## Electron affinity and minimum direct gap of films with (100) faces

For 11 films with (100) faces, the electron affinity and minimum direct gap were calculated with PBE in CP2K 2026.2, and the table gathers the results. All geometries had first been relaxed with PBEsol, a different method from the one used here.

| crystal | crystal structure | film | electron affinity (eV) | minimum direct gap (eV) |
|---|---|---|---|---|
| Ca4SbAsO(100) | I4mm | 9.1 Å | 2.404 | 0.4 |
| ScInN2(100) | C2/m | 20.6 Å | 2.588 | 2.0 |
| AlBN2(100) | Pmn2_1 | 4.2 Å | 3.021 | 2.4 |
| TaAlO4(100) | C2/m | 5.8 Å | 3.245 | 4.5 |
| Pb6SeS5(100) | C2/m | 12.6 Å | 3.381 | 1.0 |
| YSc4N5(100) | C2/m | 18.6 Å | 3.580 | 0.3 |
| ZrHfO4(100) | P2_1 | 10.1 Å | 3.750 | 3.5 |
| CdPb3Te4(100) | C2/m | 7.3 Å | 3.903 | 0.6 |
| AlInO3(100) | C2/m | 18.9 Å | 4.115 | 2.6 |
| TiO2(100) | Pbcn | 9.1 Å | 5.341 | 2.4 |
| BiVO4(100) | P4/nbm | 11.2 Å | 5.497 | 1.7 |

Ca4SbAsO(100) has the smallest electron affinity in the set, 2.404 eV, while that of BiVO4(100) is the largest, at 5.497 eV. In this table, minimum direct gap and electron affinity show no clear relation. Splitting the table helps: the 3 entries that contain nitrogen average 3.063 eV in electron affinity, the remaining ones 3.954 eV.